For 6 crystals that contain niobium I have computed the maximum zone-centre phonon frequency without LO shift, Debye temperature and elastic constant C33 with HSE06, using the unnamed plane-wave code. The results are collected in the table below.

```
crystal            max. phonon at Γ, no LO shift (cm⁻¹)  elastic Debye temperature (K)  C33 (GPa)
NbAu3 (P4/mmm)                                    198.7                          217.4      208.2
Nb5WMo4 (P4/mmm)                                  269.0                          351.5      414.4
Nb2Ru (I4/mmm)                                    280.2                          358.4      372.7
NbAl5Pt2 (I4/mmm)                                 357.6                          387.1      242.0
NbO2 (I4_1/a)                                     835.0                          602.6      410.4
ZrNbC2 (P-3m1)                                    710.0                          782.7      541.0
```

No crystal in the table exceeds NbO2 in maximum zone-centre phonon frequency without LO shift (835.0 cm⁻¹), and none falls below NbAu3 (198.7 cm⁻¹). A higher maximum zone-centre phonon frequency without LO shift goes, in most cases, with a higher Debye temperature. Consider NbO2 and ZrNbC2. The maximum zone-centre phonon frequency without LO shift is 835.0 cm⁻¹ for NbO2 and 710.0 cm⁻¹ for ZrNbC2, so NbO2 has the higher maximum zone-centre phonon frequency without LO shift. Its Debye temperature, however, is lower: 602.6 K, as against 782.7 K.